## Nitrogen vacancies: maximum shift of a host atom, defect formation energy and outward shift of the neighbours

Here we look at 9 nitrogen vacancies. For each one, the maximum shift of a host atom, defect formation energy and outward shift of the neighbours were calculated with PET-OMAD-S, using UPET 0.3.1.

| crystal | crystal structure | defect | max. shift of a host atom (Å) | defect formation energy (eV) | mean outward shift of neighbours (Å) |
|---|---|---|---|---|---|
| ZrHfN2 | R-3m | N vacancy, cell of 27 atoms | 0.0 | 3.3 | 0.041 |
| Al2PN | R-3m | N vacancy, cell of 27 atoms | 0.1 | 3.3 | -0.064 |
| Zr2Hf2N3 | R3m | N vacancy (next to 3 Hf and 3 Zr), cell of 27 atoms | 0.0 | 3.3 | 0.033 |
| Zr2HfTiN4 | I4/mmm | N vacancy (next to 2 Hf, 2 Ti and 2 Zr), cell of 31 atoms | 0.1 | 3.0 | 0.053 |
| Si2GeN4 | R3m | N vacancy (site 1 of 4), cell of 27 atoms | 0.2 | 2.6 | 0.024 |
| TiNbCN | C2/m | N vacancy (next to 2 Nb and 4 Ti), cell of 31 atoms | 0.1 | 2.4 | 0.061 |
| VWN2 | Imm2 | N vacancy, cell of 31 atoms | 0.0 | 2.3 | -0.004 |
| SiGe3Sn2N8 | Cm | N vacancy (site 5 of 6), cell of 27 atoms | 0.4 | 1.6 | 0.007 |
| TiN | I4/mmm | N vacancy, +0.75% biaxial strain in the (001) plane, cell of 53 atoms | 0.1 | -1.2 | 0.074 |

Knowing the defect formation energy of a crystal in this table tells us little about its outward shift of the neighbours.

The defects are neutral, and their energies are for atoms exchanged with the pure elements.